We calculate the maximum shift of a host atom, density of states near the Fermi level and outward shift of the neighbours of 11 point defects in crystals that contain tungsten with PBE, using VASP 6.6.1, and collect the results below.

| crystal | crystal structure | defect | max. shift of a host atom (Å) | DOS within 0.4 eV of the Fermi level (states/eV per atom) | mean outward shift of neighbours (Å) |
|---|---|---|---|---|---|
| TiWN2 | Cm | W-on-Ti antisite (site 2 of 2), cell of 24 atoms | 0.028 | 0.21 | -0.011 |
| WSiGe2O8 | Immm | Si-on-Ge antisite, cell of 24 atoms | 0.148 | 0.23 | -0.095 |
| WC | WC type | W vacancy, +0.5% biaxial strain in the (0001) plane, cell of 35 atoms | 0.117 | 0.26 | 0.103 |
| Nb3W2C2N3 | P3m1 | C vacancy (site 1 of 2), cell of 39 atoms | 0.025 | 0.27 | 0.011 |
| Al10WMo | P312 | Al vacancy (site 5 of 5), cell of 35 atoms | 0.146 | 0.28 | -0.027 |
| VWN2 | P6_3/mmc | N vacancy, cell of 31 atoms | 0.075 | 0.37 | 0.027 |
| TaWN2 | Imm2 | W-on-Ta antisite, cell of 32 atoms | 0.022 | 0.40 | -0.001 |
| WSiC2 | P6_3mc | C vacancy (next to 1 Si and 3 W), cell of 31 atoms | 0.601 | 0.40 | 0.051 |
| TiAl6W | P4/mmm | Ti vacancy, cell of 31 atoms | 0.122 | 0.40 | -0.019 |
| TaNb2WC2 | P3m1 | C vacancy (next to 3 Nb and 3 Ta), cell of 23 atoms | 0.037 | 0.53 | 0.029 |
| ZrW2 | I4_1/amd | Zr vacancy, −2.4% biaxial strain in the (001) plane, cell of 23 atoms | 0.028 | 0.75 | -0.009 |

The density of states near the Fermi level gives no useful indication of the maximum shift of a host atom here. At 0.601 Å, the maximum shift of a host atom of the C vacancy in WSiC2 is the largest in the set. The W-on-Ta antisite in TaWN2 has the smallest, 0.022 Å.